## Table of density, volume per atom and formation energy for crystals that contain chlorine

The table lists the density, volume per atom and formation energy of 9 crystals that contain chlorine. All values were calculated with PET-MAD-S 1.6 in UPET.

| crystal | structure | density (g/cm³) | volume per atom (Å³) | formation energy (eV/atom) |
|---|---|---|---|---|
| Cs2Rb2PCl | R-3m | 3.0 | 45.8 | -0.93 |
| CsScCl4 | P4_2/nmc | 2.3 | 38.4 | -2.34 |
| LuYCl6 | Fm-3m | 2.8 | 35.7 | -2.54 |
| Cs2LiLaCl6 | Fm-3m | 3.4 | 30.7 | -2.48 |
| K2PtCl4 | P4/mmm | 3.4 | 28.9 | -1.60 |
| Cs2CuBiCl6 | Fm-3m | 4.3 | 28.9 | -1.56 |
| Y2Br3Cl3 | Pm | 3.8 | 28.9 | -2.45 |
| CsKInAgCl6 | P4_2/mmc | 3.5 | 28.5 | -1.65 |
| Cd2PCl | P3m1 | 4.3 | 27.8 | -0.52 |

There is a broad trend in the table. A larger volume per atom tends to go with a lower density, though not in every case. Compare Cs2CuBiCl6 with CsKInAgCl6. With 28.9 Å³ against 28.5 Å³, Cs2CuBiCl6 has the larger volume per atom. Its density, however, is higher, at 4.3 g/cm³ against 3.5 g/cm³. The higher density of Cs2CuBiCl6 comes from the mass of its atoms. They average 75.10 u, compared with 60.74 u for CsKInAgCl6, and this outweighs the larger volume per atom of Cs2CuBiCl6.